**Crystals that contain tungsten: density, maximum zone-centre phonon frequency without LO shift and volume per atom**

The table below lists the density, maximum zone-centre phonon frequency without LO shift and volume per atom of 8 crystals that contain tungsten, all calculated with EAM in LAMMPS 22 Jul 2025.

| crystal | structure | density (g/cm³) | max. phonon at Γ, no LO shift (cm⁻¹) | volume per atom (Å³) |
|---|---|---|---|---|
| ZrW2 | cubic Laves | 13.721 | 259.8 | 18.5 |
| Ta2W | CdI2 type | 17.559 | 169.7 | 17.2 |
| AlPtW6 | Pm-3 | 16.460 | 286.8 | 16.7 |
| TiW6 | C2/m | 16.931 | 298.3 | 16.1 |
| TaW6 | R-3 | 18.922 | 210.2 | 16.1 |
| W4Mo | R-3m | 17.382 | 247.5 | 15.9 |
| CoW7 | C2/m | 17.931 | 243.2 | 15.6 |
| FeCo3Cu3W | P-4m2 | 10.501 | 293.6 | 12.0 |

Crystals with a higher density mostly have a lower maximum zone-centre phonon frequency without LO shift. A case that runs against it is TiW6, whose density of 16.931 g/cm³ exceeds the 13.721 g/cm³ of ZrW2, while its maximum zone-centre phonon frequency without LO shift of 298.3 cm⁻¹ is higher than the value for ZrW2, 259.8 cm⁻¹. Looking down the maximum zone-centre phonon frequency without LO shift column, the largest value belongs to TiW6 (298.3 cm⁻¹) and the smallest to Ta2W (169.7 cm⁻¹). An almost equal density does not guarantee a similar maximum zone-centre phonon frequency without LO shift. Ta2W and W4Mo have densities of 17.559 g/cm³ and 17.382 g/cm³, yet maximum zone-centre phonon frequencies without LO shift of 169.7 cm⁻¹ and 247.5 cm⁻¹.